### Maximum atomic spin moment and substitution energy of indium-doped crystals

The table below lists the maximum atomic spin moment and substitution energy of 6 indium-doped crystals, all calculated with PBEsol in VASP.

```
crystal     crystal structure                      defect  max. spin moment of an atom (μB)  substitution energy (eV)
Si2SnO6                    C2  In-doped, cell of 36 atoms                              0.13                       2.4
MnCo2Si               Heusler  In-doped, cell of 32 atoms                              2.98                       2.2
Al9Co7                  Pm-3m  In-doped, cell of 32 atoms                              0.35                       1.8
KAlSiO4                  P31c  In-doped, cell of 42 atoms                              0.13                       7.9
Li2Cr3TeO8               R-3m  In-doped, cell of 28 atoms                              2.67                       1.4
Ge2SiN4                    Cc  In-doped, cell of 28 atoms                              0.12                       2.7
```

Across the table, substitution energies run from 1.4 eV for In-doped Li2Cr3TeO8 to 7.9 eV for In-doped KAlSiO4. A higher substitution energy generally goes with a smaller maximum atomic spin moment here, although individual crystals may not follow it. In-doped MnCo2Si and In-doped Al9Co7 do not fit the pattern. The substitution energy of In-doped MnCo2Si, 2.2 eV, is higher than that of In-doped Al9Co7, 1.8 eV, but its maximum atomic spin moment is larger: 2.98 μB versus 0.35 μB.